### Computed volume per atom and lattice parameter c in crystals of space group Pnnm

For 9 crystals of space group Pnnm, the volume per atom and lattice parameter c were calculated with PBE in CP2K 2026.2, and the results are collected in the table.

| crystal | volume per atom (Å³) | c (Å) |
|---|---|---|
| RuSe2 | 18.9 | 3.797 |
| CuSe2 | 20.3 | 3.822 |
| RuS2 | 15.7 | 3.605 |
| AuSe2 | 26.7 | 3.941 |
| OsSb2 | 22.5 | 3.286 |
| PtO2 | 11.1 | 3.187 |
| MnS2 | 14.5 | 3.301 |
| FeTe2 | 22.0 | 3.920 |
| RuTe2 | 24.1 | 4.087 |

The largest lattice parameter c in the table belongs to RuTe2 (4.087 Å), the smallest to PtO2 (3.187 Å). On the whole, the lattice parameter c and the volume per atom rise together: where the lattice parameter c is larger, the volume per atom is mostly larger too. RuSe2 and OsSb2 go against this tendency. The lattice parameter c of RuSe2 is larger (3.797 Å against 3.286 Å), while its volume per atom is smaller: 18.9 Å³ against 22.5 Å³. A mean lattice parameter c of 3.853 Å is found for the 3 crystals that contain selenium, against 3.564 Å for all other entries.